**Crystals of space group P3m1 compared by elastic constant C33 and Young's modulus**

Listed below are elastic constant C33 and Young's modulus of 16 crystals of space group P3m1. Every value was calculated with MACE-MPA-0+D3(BJ) using MACE.

```
crystal     C33 (GPa)  Young's modulus (GPa)
MgZnSe2         90.88                     50
MgZnCdTe3       76.41                     37
Sn5SeS9         38.96                     61
Zn5HgS6        139.02                     70
MgGeN2         281.91                    173
Ba2SrTi3O9     253.15                    171
Mg2Cd4SeS5      87.98                     37
AlGaInSb3       96.79                     58
GaAlSb2        109.72                     68
InAlN2         353.34                    197
HfSeS           39.84                     61
CdHgTeSe        64.11                     32
Al5InP6        170.92                    103
Mg2Zn4Se5S     111.69                     58
Mg3Cd3Se5S      74.80                     37
MgZnCdSe3       89.09                     44
```

- As a rule, a higher elastic constant C33 goes with a higher Young's modulus in this table.
- Compare Mg2Cd4SeS5 with Sn5SeS9: Mg2Cd4SeS5 has the higher elastic constant C33, 87.98 GPa against 38.96 GPa, and still its Young's modulus (37 GPa) is lower than that of Sn5SeS9 (61 GPa).
- Looking at the elastic constant C33 alone, the range runs from 38.96 GPa for Sn5SeS9 to 353.34 GPa for InAlN2.
- A mean elastic constant C33 of 74.67 GPa belongs to the 8 crystals that contain selenium. For the remaining crystals it is 185.16 GPa.